Calculated distance to the site's neighbours and change in volume per atom for boron-doped crystals

For 6 boron-doped crystals, the table gives the distance to the site's neighbours and change in volume per atom as calculated with LDA in Quantum ESPRESSO 7.5.

| crystal | crystal structure | defect | mean distance to neighbours (Å) | change in volume (%) |
|---|---|---|---|---|
| HfC | rock salt | B-doped, cell of 32 atoms | 2.3281 | 0.59 |
| Si2CO6 | C2 | B-doped, cell of 36 atoms | 1.4437 | 1.63 |
| SiC | R3m | B-doped, cell of 40 atoms | 1.9332 | 1.07 |
| TaWMo3P5 | P3m1 | B-doped, cell of 40 atoms | 2.3766 | -1.06 |
| GeO2 | P4_2/mnm | B-doped, cell of 24 atoms | 1.9619 | -0.10 |
| ZrVC2 | P4/mmm | B-doped, cell of 32 atoms | 2.2440 | 0.53 |

- In most cases, a crystal with a larger change in volume per atom has a smaller distance to the site's neighbours.
- Compare B-doped HfC and B-doped GeO2: the change in volume per atom of B-doped HfC is larger (0.59 % against -0.10 %), but its distance to the site's neighbours is larger (2.3281 Å against 1.9619 Å).
- The distance to the site's neighbours ranges from 1.4437 Å for B-doped Si2CO6 to 2.3766 Å for B-doped TaWMo3P5.